Crystals of space group C2/c: band gap, density and volume per atom

This table gives calculated values of the band gap, density and volume per atom for 13 crystals of space group C2/c. All calculations were carried out with PBEsol in GPAW.

| crystal | band gap (eV) | density (g/cm³) | volume per atom (Å³) |
|---|---|---|---|
| Al2O3 | 4.52 | 2.9 | 11.817 |
| RbTiAgO3 | 1.77 | 4.9 | 16.199 |
| Li7VAs4 | 0.91 | 3.1 | 17.696 |
| FeP4 | 0.84 | 4.2 | 14.293 |
| GeSn3 | 0.00 | 7.2 | 24.664 |
| Al2AuBi2 | 0.00 | 9.5 | 23.413 |
| PtP2 | 0.00 | 8.6 | 16.544 |
| MoP4 | 0.00 | 4.6 | 15.960 |
| Nb2O2F3 | 0.00 | 5.2 | 12.576 |
| InCuO | 0.00 | 6.1 | 17.734 |
| PdSb2 | 0.00 | 7.9 | 24.553 |
| Mn5C2 | 0.00 | 8.1 | 8.777 |
| TiTaWC3 | 0.00 | 12.0 | 10.350 |

The density ranges from 2.9 g/cm³ for Al2O3 to 12.0 g/cm³ for TiTaWC3. If the crystals are compared in pairs, the one with the larger band gap usually has the lower density.

Compare RbTiAgO3 with FeP4: RbTiAgO3 has the larger band gap (1.77 eV against 0.84 eV) but the higher density (4.9 g/cm³ against 4.2 g/cm³). The mean density is 4.8 g/cm³ among the 4 crystals that contain oxygen and 7.2 g/cm³ among the remainder.